**Computed density and mean nearest-neighbour distance for a set of crystals that contain molybdenum**

The following table contains calculated values of density and mean nearest-neighbour distance for 10 crystals that contain molybdenum. The calculations were carried out in VASP 6.6.1 with PBEsol. The column of mean atomic mass was not produced by the calculations. It is simply worked out from the formula.

```
crystal     structure  density (g/cm³)  mean atomic mass (u)  mean nearest-neighbour distance (Å)
SrMoS4         I4_1/a              3.4                    52                               2.3300
Nb2MoN3          C2/m              8.7                    54                               2.1419
IrWMoO9          P4mm              6.3                    51                               1.8871
TiMo7           Im-3m              9.8                    90                               2.7075
Hf2NbMo3N6      P-62m             10.8                    68                               2.1861
MoH          P4_2/mmc              8.7                    48                               1.8193
TaMo3           Pm-3n             12.0                   117                               2.6040
Ag2Mo5           Fmmm             10.5                    99                               2.6666
Co2MoB4          Immm              7.6                    37                               1.9238
WMo                R3             14.7                   140                               2.5827
```

The smallest mean nearest-neighbour distance in this set, 1.8193 Å, belongs to MoH, and the largest mean nearest-neighbour distance, 2.7075 Å, belongs to TiMo7. As a rule, crystals with a larger mean nearest-neighbour distance are seen to have a higher mean atomic mass as well, although there are exceptions. Not all crystals follow the trend, as TiMo7 and WMo show. The mean nearest-neighbour distance is larger for TiMo7 (2.7075 Å versus 2.5827 Å), but the mean atomic mass of TiMo7, 90 u, is lower than that of WMo, 140 u.